**Computed values: density of states near the Fermi level, mean nearest-neighbour distance and density of crystals that contain titanium**

The table below lists the density of states near the Fermi level, mean nearest-neighbour distance and density of 9 crystals that contain titanium, all calculated with PBEsol in the unnamed code.

```
crystal,DOS within 0.2 eV of the Fermi level (states/eV per atom),mean nearest-neighbour distance (Å),density (g/cm³)
Ti7Ir (Pm-3),1.78,2.555,6.92
MgTi (P4/mmm),1.12,2.885,3.20
TiAl3 (Pmm2),0.66,2.775,3.37
TiTaAl2Ru4 (R-3m),0.56,2.611,10.17
HfTi2MoSi4 (Pm),0.55,2.480,6.75
HfTi3N4 (Pm-3m),0.42,2.149,7.91
TiNbB2 (Amm2),0.40,2.101,6.24
TiTa3C4 (Pm-3m),0.29,2.204,12.39
HfTi3Si4 (Pm),0.29,2.492,5.98
```

One trend stands out: when the mean nearest-neighbour distance is larger, the density of states near the Fermi level is in most cases higher too. Exceptions do occur, such as HfTi3Si4 compared with HfTi3N4. With 2.492 Å against 2.149 Å, HfTi3Si4 has the larger mean nearest-neighbour distance, but its density of states near the Fermi level (0.29 states/eV per atom) is lower than that of HfTi3N4 (0.42 states/eV per atom).